Table of mean nearest-neighbour distance and surface energy for films with (110) faces

Calculations with MACE-MPA-0 in MACE gave the mean nearest-neighbour distance and surface energy of 11 films with (110) faces shown in the table.

```
crystal       crystal structure    film  mean nearest-neighbour distance (Å)  surface energy (J/m²)
CrB(110)               I4_1/amd   4.1 Å                                1.915                   3.09
NbO(110)                  Pm-3m   9.9 Å                                2.041                   2.09
ScTaGe4(110)               F222   8.8 Å                                2.637                   1.38
NiGe(110)                  Pnma   8.7 Å                                2.332                   1.36
ScAg(110)             CsCl type  12.0 Å                                2.921                   1.06
MgPd(110)             CsCl type   4.5 Å                                2.729                   1.01
LaSb(110)             rock salt  11.4 Å                                3.218                   0.92
ZnPb(110)             CsCl type  12.9 Å                                3.117                   0.30
SrCaTe2(110)             P4/mmm  12.9 Å                                3.221                   0.29
Pb2SeS(110)              P4/mmm   9.2 Å                                2.970                   0.22
CdTe(110)             rock salt   8.6 Å                                2.874                   0.21
```

The largest mean nearest-neighbour distance in the table is that of SrCaTe2(110) (3.221 Å), the smallest that of CrB(110) (1.915 Å). In most cases, the larger the mean nearest-neighbour distance, the lower the surface energy. LaSb(110) departs from the tendency relative to CdTe(110): mean nearest-neighbour distance 3.218 Å against 2.874 Å, surface energy 0.92 J/m² against 0.21 J/m². Its surface energy is thus higher although its mean nearest-neighbour distance is larger.